Calculations with AM05, carried out in Quantum ESPRESSO, yielded the densities of states near the Fermi level of the 7 crystals that contain zinc shown in the table. Relaxation of the crystal structures had been carried out with r2SCAN before these calculations. The mean atomic mass listed in the table is obtained from the formula alone.

| crystal | structure | DOS within 0.2 eV of the Fermi level (states/eV per atom) | mean atomic mass (u) |
|---|---|---|---|
| Zn2CuPd | P4/mmm | 0.32 | 75.18 |
| Zn2CdCu | P4/mmm | 0.20 | 76.68 |
| ZnGa2GeO6 | P-6m2 | 0.07 | 37.34 |
| ZnAl2GeO6 | P-6m2 | 0.07 | 28.80 |
| Zn2CuAg | P4/mmm | 0.25 | 75.54 |
| ZnGeAs2 | R3m | 0.16 | 71.96 |
| MgZn2Cu | P4/mmm | 0.23 | 54.65 |

A higher density of states near the Fermi level is in general accompanied by a higher mean atomic mass. The tendency is not followed by Zn2CuPd and Zn2CdCu. Although the density of states near the Fermi level of Zn2CuPd is higher (0.32 states/eV per atom against 0.20 states/eV per atom), its mean atomic mass is lower than that of Zn2CdCu (75.18 u against 76.68 u).